### Table of minimum direct gap, ionisation energy and electron affinity for films that contain gallium

Calculated minimum direct gap, ionisation energy and electron affinity (method PBEsol, code GPAW) are tabulated for 11 films that contain gallium.

\begin{tabular}{lrrrrr}
\hline
crystal & crystal structure & film & minimum direct gap (eV) & ionisation energy (eV) & electron affinity (eV) \\
\hline
Li2Ga2TeS3(11-20) & – & 8 Å, Te at the surface & 1.625 & 5.618 & 3.99 \\
AlGaSbAs(11-20) & R3m & 4.2 Å & 1.522 & 5.214 & 3.75 \\
Ga2SbAs(11-20) & R3m & 4.2 Å & 1.460 & 5.059 & 3.84 \\
AgGaS2(110) & I-42d & 16.0 Å & 1.424 & 5.916 & 4.49 \\
GaAlAs2(11-20) & R3m & 12.1 Å & 1.244 & 5.152 & 4.28 \\
AlGaIn2As4(010) & Cm & 10.4 Å & 0.950 & 5.021 & 4.26 \\
Ga3In2As5(100) & C2 & 13.9 Å & 0.851 & 4.725 & 3.90 \\
Ga5Sb4As(100) & I-4 & 19.0 Å & 0.792 & 4.772 & 4.12 \\
GaAs(110) & zinc blende & 22.0 Å & 0.743 & 4.915 & 4.17 \\
Ga2AsN(110) & C2/m & 3.4 Å & 0.470 & 4.543 & 4.11 \\
AlGa4Bi5(100) & Imm2 & 9.0 Å & 0.320 & 4.147 & 3.95 \\
\hline
\end{tabular}

AgGaS2(110) marks the upper end of the ionisation energy range with 5.916 eV, and AlGa4Bi5(100) the lower end with 4.147 eV. The ionisation energy follows the minimum direct gap in most cases: a larger minimum direct gap, a higher ionisation energy. AlGaSbAs(11-20) has a larger minimum direct gap than AgGaS2(110), 1.522 eV against 1.424 eV, but a lower ionisation energy, 5.214 eV against 5.916 eV. This runs against the trend.